## Calculated mean nearest-neighbour distance, formation energy and density for crystals of space group R-3m

Below are mean nearest-neighbour distance, formation energy and density of 9 crystals of space group R-3m. None of the values is measured. They were computed in MACE with MACE-MPA-0. Mean atomic mass is derived from the formula. It is not an output of the calculations.

| crystal | mean nearest-neighbour distance (Å) | mean atomic mass (u) | formation energy (eV/atom) | density (g/cm³) |
|---|---|---|---|---|
| SiGeO4 | 1.6609 | 27.5 | -2.30 | 2.378 |
| Ti3NbC4 | 2.1829 | 35.6 | -0.81 | 5.635 |
| CaZrP2 | 2.7269 | 48.3 | -1.28 | 3.762 |
| LaNd3Zr4O14 | 2.1803 | 52.8 | -3.59 | 6.092 |
| FeNi3 | 2.5017 | 58.0 | -0.01 | 8.616 |
| KBiS2 | 2.9603 | 78.0 | -0.81 | 4.637 |
| Eu2TeO | 2.7815 | 111.9 | -2.07 | 7.742 |
| Lu4MgZnPd2 | 2.9891 | 125.3 | -0.55 | 9.567 |
| FeAu | 2.7635 | 126.4 | 0.26 | 13.708 |

The largest mean nearest-neighbour distance belongs to Lu4MgZnPd2, at 2.9891 Å. The smallest belongs to SiGeO4, at 1.6609 Å. Sorting by mean atomic mass roughly sorts by mean nearest-neighbour distance too. The crystals with a higher mean atomic mass mostly show a larger mean nearest-neighbour distance. Compare FeAu with KBiS2. The mean atomic mass of FeAu is higher, at 126.4 u against 78.0 u. The mean nearest-neighbour distance of FeAu is smaller, at 2.7635 Å against 2.9603 Å. This breaks the trend.